Here are 8 crystals that contain lead, each with its maximum zone-centre phonon frequency without LO shift, volume per atom and density. The numbers come from calculations with PET-MAD-S 1.6, run in UPET.

```json
[
  {"crystal": "Au3Pb", "structure": "Pmmn", "max. phonon at Γ, no LO shift (cm⁻¹)": 133, "volume per atom (Å³)": 21.56, "density (g/cm³)": 15.37},
  {"crystal": "CuWPb2Se6", "structure": "I4/m", "max. phonon at Γ, no LO shift (cm⁻¹)": 251, "volume per atom (Å³)": 23.70, "density (g/cm³)": 7.96},
  {"crystal": "ScPb2PTe6", "structure": "Fm-3m", "max. phonon at Γ, no LO shift (cm⁻¹)": 215, "volume per atom (Å³)": 32.34, "density (g/cm³)": 6.45},
  {"crystal": "Pb5Te3SeS", "structure": "I4mm", "max. phonon at Γ, no LO shift (cm⁻¹)": 186, "volume per atom (Å³)": 32.48, "density (g/cm³)": 7.82},
  {"crystal": "ZnSn2Pb3Te6", "structure": "P4mm", "max. phonon at Γ, no LO shift (cm⁻¹)": 147, "volume per atom (Å³)": 32.62, "density (g/cm³)": 7.17},
  {"crystal": "Sn5PbTe6", "structure": "C2/m", "max. phonon at Γ, no LO shift (cm⁻¹)": 111, "volume per atom (Å³)": 33.02, "density (g/cm³)": 6.56},
  {"crystal": "GeSn2Pb", "structure": "R3m", "max. phonon at Γ, no LO shift (cm⁻¹)": 203, "volume per atom (Å³)": 33.96, "density (g/cm³)": 6.32},
  {"crystal": "GeSnPb2", "structure": "Pmm2", "max. phonon at Γ, no LO shift (cm⁻¹)": 200, "volume per atom (Å³)": 35.15, "density (g/cm³)": 7.15}
]
```

The volume per atom is largest for GeSnPb2 (35.15 Å³) and smallest for Au3Pb (21.56 Å³). In most cases, the crystals with the larger volume per atom show the lower density. The tendency does not hold for ZnSn2Pb3Te6 and ScPb2PTe6. Of the two, ZnSn2Pb3Te6 has the larger volume per atom, at 32.62 Å³ compared with 32.34 Å³. But its density of 7.17 g/cm³ is higher than the 6.45 g/cm³ of ScPb2PTe6. At first sight, ZnSn2Pb3Te6 should be the lighter material, since its atoms have more space. It is denser all the same. Its atoms are simply heavier, at 141 u on average compared with 126 u for ScPb2PTe6. That difference in mass is the whole story. Crystals that contain tin number 4 here. They have a mean volume per atom of 33.69 Å³, while the others have one of 27.52 Å³.